Computed transverse speed of sound, mean nearest-neighbour distance, longitudinal speed of sound and formation energy for a set of crystals of space group Amm2

For each of 13 crystals of space group Amm2, we calculated the transverse speed of sound, mean nearest-neighbour distance, longitudinal speed of sound and formation energy with PBEsol, using the unnamed plane-wave code, and the results are collected in the table below.

\begin{tabular}{lrrrr}
\hline
crystal & transverse speed of sound (km/s) & mean nearest-neighbour distance (Å) & longitudinal speed of sound (km/s) & formation energy (eV/atom) \\
\hline
GaIn3BiAs3 & 1.9 & 2.6272 & 3.57 & -0.07 \\
AlIn3BiAs3 & 1.9 & 2.6197 & 3.71 & -0.11 \\
GaIn3SbAs3 & 2.1 & 2.6031 & 3.95 & -0.13 \\
In4As3P & 2.2 & 2.5939 & 4.18 & -0.19 \\
ScTaPb2O6 & 2.4 & 2.0404 & 4.60 & -2.41 \\
ScNbPb2O6 & 2.5 & 2.0296 & 4.70 & -2.35 \\
Ba2Na3SrP3 & 2.7 & 3.0379 & 4.45 & -0.81 \\
SrZrSi2 & 3.1 & 2.6636 & 5.15 & -0.49 \\
ZrMo3CN3 & 3.5 & 2.1248 & 7.21 & -0.58 \\
Zr5HfAl2N2 & 3.7 & 2.3714 & 6.23 & -1.06 \\
Ta2NbCN2 & 3.8 & 2.0901 & 6.74 & -1.01 \\
WMoSiGe3 & 4.0 & 2.6416 & 6.37 & -0.22 \\
ZrTiAl4O10 & 4.7 & 1.8689 & 8.66 & -3.12 \\
\hline
\end{tabular}

- A higher transverse speed of sound and a higher longitudinal speed of sound tend to go together in these crystals, even if not every crystal fits the pattern.
- Not every pair follows this pattern. Compare WMoSiGe3 and ZrMo3CN3: WMoSiGe3 has the higher transverse speed of sound, 4.0 km/s to 3.5 km/s, and still its longitudinal speed of sound, 6.37 km/s, is lower than the 7.21 km/s of ZrMo3CN3.
- At one end of the range is ZrTiAl4O10, whose longitudinal speed of sound is highest in the table at 8.66 km/s, and at the other end is GaIn3BiAs3, whose longitudinal speed of sound is lowest, at 3.57 km/s.
- If we separate out the 4 crystals that contain indium, their longitudinal speed of sound averages 3.85 km/s, against 6.01 km/s for the others.